Using GPAW, the formation energy and band gap of the 10 crystals that contain lead collected in this table were computed with r2SCAN. As for the mean atomic mass, it is fixed by the formula and does not depend on the calculations.

| crystal | mean atomic mass (u) | formation energy (eV/atom) | band gap (eV) |
|---|---|---|---|
| Re3Pb (P4mm) | 191 | 0.96 | 0.00 |
| Hg2Pb2Te3Se (Fmm2) | 160 | -0.23 | 0.26 |
| SnPb3Te4 (P4/mmm) | 156 | -0.44 | 0.55 |
| GePb3Se4 (P4/mmm) | 126 | -0.50 | 0.38 |
| SnPb5Se3S3 (Cm) | 124 | -0.63 | 0.48 |
| Ga5Pb3 (C222) | 121 | 0.13 | 0.00 |
| PbS (P4_2/mmc) | 120 | -0.24 | 0.00 |
| Zr2Ge3Pb4C3 (P3m1) | 105 | 0.57 | 0.00 |
| GePbC (P-3m1) | 97 | 0.81 | 0.00 |
| ZnCu2PbS4 (Pmn2_1) | 66 | -0.49 | 0.00 |

There is a general tendency for the formation energy to be lower where the band gap is larger. Compared with ZnCu2PbS4, Hg2Pb2Te3Se has a larger band gap (0.26 eV vs. 0.00 eV) and still a higher formation energy (-0.23 eV/atom vs. -0.49 eV/atom), contrary to the trend. The tendency is also broken by SnPb3Te4 and GePb3Se4, since SnPb3Te4, despite its larger band gap (0.55 eV, compared with 0.38 eV for GePb3Se4), has a formation energy of -0.44 eV/atom, which is higher than the -0.50 eV/atom of GePb3Se4.